**Calculated density of states near the Fermi level and Fermi velocity of crystals with the fcc structure**

For 6 crystals with the fcc structure, Elk 10.4.9 calculations at the AM05 level give the density of states near the Fermi level and Fermi velocity shown below. Structures were relaxed beforehand with PBE.

| crystal | DOS within 0.2 eV of the Fermi level (states/eV per atom) | mean Fermi velocity (×10⁵ m/s) |
|---|---|---|
| Cu | 0.3 | 10.709 |
| Al | 0.4 | 14.263 |
| In | 0.5 | 13.681 |
| Co | 1.2 | 3.681 |
| Ti | 1.7 | 3.381 |
| Fe | 1.8 | 3.531 |

The Fermi velocity is highest for Al, at 14.263 ×10⁵ m/s, and lowest for Ti, at 3.381 ×10⁵ m/s. As density of states near the Fermi level rises, Fermi velocity mostly falls. Al and Cu break the pattern. The density of states near the Fermi level of Al is higher (0.4 states/eV per atom against 0.3 states/eV per atom), but its Fermi velocity is higher (14.263 ×10⁵ m/s against 10.709 ×10⁵ m/s).